# Summary of Debye temperature, mean nearest-neighbour distance and elastic constant C11 for crystals that contain boron

The following table gives the Debye temperature, mean nearest-neighbour distance and elastic constant C11 of 15 crystals that contain boron, as calculated in CP2K 2026.2 with LDA.

```
crystal    structure  elastic Debye temperature (K)  mean nearest-neighbour distance (Å)  C11 (GPa)
B2Te5           I4/m                         233.53                                 2.38      64.86
BSbO4            I-4                         314.62                                 1.54      83.99
BPS4             I-4                         433.90                                 1.94      88.15
BAsO4            I-4                         495.40                                 1.50     117.43
BPO4             I-4                         699.56                                 1.47     148.26
Sc3InB         Pm-3m                         437.60                                 2.48     167.59
AlBAs2           R3m                         482.85                                 2.16     174.47
Sc3BBi         Pm-3m                         415.60                                 2.48     206.61
Sc3SnB         Pm-3m                         499.67                                 2.46     218.36
GaBP2          P-4m2                         633.28                                 2.09     245.75
In3BN4         P-43m                         499.74                                 1.82     258.91
B3SbAs2        I-4m2                         602.13                                 2.10     296.99
CaB6           Pm-3m                         906.39                                 1.85     454.63
B3PN2          I-4m2                        1481.22                                 1.66     636.64
BN       zinc blende                        1934.97                                 1.55     820.56
```

In most cases, a higher elastic constant C11 goes together with a higher Debye temperature. Comparing Sc3BBi with BAsO4 shows an exception. The elastic constant C11 of Sc3BBi is higher (206.61 GPa against 117.43 GPa), while its Debye temperature is lower (415.60 K against 495.40 K). At the upper end of the Debye temperature values is BN, with 1934.97 K. At the lower end is B2Te5, with 233.53 K. The series BPO4 699.56 K, BAsO4 495.40 K, BSbO4 314.62 K replaces one element by the next one down its group. The Debye temperature decreases at every step.